The table lists band gaps for 9 crystals that contain hafnium, calculated with HSE06@PBE in GPAW. The geometries come from an earlier relaxation with PBE. The mean atomic mass is not a calculated result. It follows from the formula.

```
crystal      structure  mean atomic mass (u)  band gap (eV)
Li2HfF6          P-31m                 34.04           10.0
HfSi2GeO8          R3m                 36.27            5.7
HfSi2SnO8          P-1                 40.11            4.4
Sr2ZrHfO6         P4/m                 54.09            5.3
CsLaZrHfO6          Cm                 63.75            5.1
ZrHfS4           I-4m2                 66.33            1.5
HfGeSn2N4           Cm                 68.07            1.9
Ba2Hf2N3Cl3      P-4m2                 78.00            1.4
Zr3HfSe8         I-42m                 90.33            1.5
```

As band gap rises, mean atomic mass mostly falls. Compare Sr2ZrHfO6 with HfSi2SnO8. With 5.3 eV, Sr2ZrHfO6 has the larger band gap (against 4.4 eV), yet its mean atomic mass of 54.09 u is higher than the 40.11 u of HfSi2SnO8. The largest band gap belongs to Li2HfF6 (10.0 eV), the smallest to Ba2Hf2N3Cl3 (1.4 eV).